Young's modulus, formation energy and bulk modulus for crystals of four elements

Calculated Young's modulus, formation energy and bulk modulus of 9 crystals of four elements are given below. Method: PBE. Program: VASP.

```json
[
  {"crystal": "Al3BiSbP", "structure": "P3m1", "Young's modulus (GPa)": 69.41, "formation energy (eV/atom)": -0.145, "bulk modulus (GPa)": 52},
  {"crystal": "Al3BAs2P2", "structure": "Pmm2", "Young's modulus (GPa)": 126.36, "formation energy (eV/atom)": -0.297, "bulk modulus (GPa)": 85},
  {"crystal": "K4Ag2AsP", "structure": "Amm2", "Young's modulus (GPa)": 26.95, "formation energy (eV/atom)": -0.383, "bulk modulus (GPa)": 21},
  {"crystal": "NaLi2TlTe3", "structure": "P4/mmm", "Young's modulus (GPa)": 22.32, "formation energy (eV/atom)": -0.498, "bulk modulus (GPa)": 25},
  {"crystal": "BeCd2Se2S", "structure": "Imm2", "Young's modulus (GPa)": 59.68, "formation energy (eV/atom)": -0.642, "bulk modulus (GPa)": 55},
  {"crystal": "AlGaB2N4", "structure": "P3m1", "Young's modulus (GPa)": 328.19, "formation energy (eV/atom)": -0.671, "bulk modulus (GPa)": 235},
  {"crystal": "SrLi4S2Br2", "structure": "P4/mmm", "Young's modulus (GPa)": 35.42, "formation energy (eV/atom)": -1.550, "bulk modulus (GPa)": 28},
  {"crystal": "SiGe2SnO8", "structure": "Cmm2", "Young's modulus (GPa)": 306.43, "formation energy (eV/atom)": -1.804, "bulk modulus (GPa)": 208},
  {"crystal": "Cs2Rb2BrCl3", "structure": "P4mm", "Young's modulus (GPa)": 17.91, "formation energy (eV/atom)": -1.893, "bulk modulus (GPa)": 15}
]
```

Sorting by Young's modulus gives no clear pattern in formation energy. The 3 crystals that contain phosphorus have a mean formation energy of -0.275 eV/atom, the others one of -1.176 eV/atom. Of the crystals listed, Al3BiSbP has the highest formation energy and Cs2Rb2BrCl3 the lowest.